For 8 crystals that contain copper the calculated density and volume per atom are given below. The calculations used LDA and were run in VASP. Unlike the other columns, the mean atomic mass is taken from the formula rather than calculated.

| crystal | structure | density (g/cm³) | mean atomic mass (u) | volume per atom (Å³) |
|---|---|---|---|---|
| Cu3Sb | ReO3 type | 4.7 | 78.10 | 27.6 |
| CuO | P4/nmm | 6.0 | 39.77 | 11.1 |
| MgCu2 | cubic Laves | 6.3 | 50.47 | 13.3 |
| Cu2O | Pn-3m | 6.5 | 47.70 | 12.2 |
| CuI | CsCl type | 7.4 | 95.22 | 21.4 |
| CuO | R-3m | 7.5 | 39.77 | 8.8 |
| Cu2As | P4/nmm | 8.4 | 67.34 | 13.3 |
| Cu3Ge | Pmmn | 9.2 | 65.82 | 11.8 |

There is a tendency for volume per atom and mean atomic mass to go up together, with some exceptions. The tendency does not hold for Cu3Sb and CuI. Although Cu3Sb has the larger volume per atom, 27.6 Å³ compared with 21.4 Å³, its mean atomic mass of 78.10 u is lower than the 95.22 u of CuI. Measured volumes are usually slightly larger than those from LDA, so the calculated densities tend to be slightly too high.